# Crystals of space group P3m1, with calculated minimum optical phonon frequency, elastic constant C13 and longitudinal speed of sound

Each row of the table is one of 7 crystals of space group P3m1, and the columns give its minimum optical phonon frequency, elastic constant C13 and longitudinal speed of sound. The numbers were calculated in MACE 0.3.16 with MACE-MPA-0.

```
crystal     min. optical phonon at Γ (cm⁻¹)  C13 (GPa)  longitudinal speed of sound (km/s)
CoNiPd                                   99     105.84                                 5.6
CoPdPt                                   73     131.76                                 4.7
MgZnO2                                  128      90.54                                 6.7
AlGa2InSb4                               35      25.54                                 3.9
BeHg2Te3                                 21      24.97                                 3.0
CoNiRuSi6                                72     142.09                                 6.4
In2NiCu2Au                               57      72.56                                 3.6
```

Across the table, a higher minimum optical phonon frequency tends to go with a higher longitudinal speed of sound. CoNiPd and CoNiRuSi6 go against this tendency. CoNiPd has the higher minimum optical phonon frequency of the two (99 cm⁻¹ against 72 cm⁻¹), yet its longitudinal speed of sound (5.6 km/s) is lower than that of CoNiRuSi6 (6.4 km/s).

Of the crystals listed, MgZnO2 has the highest longitudinal speed of sound (6.7 km/s) and BeHg2Te3 the lowest (3.0 km/s). Compare CoPdPt and CoNiRuSi6. Their minimum optical phonon frequencies, 73 cm⁻¹ and 72 cm⁻¹, are close, while their longitudinal speeds of sound are not: 4.7 km/s for CoPdPt, 6.4 km/s for CoNiRuSi6.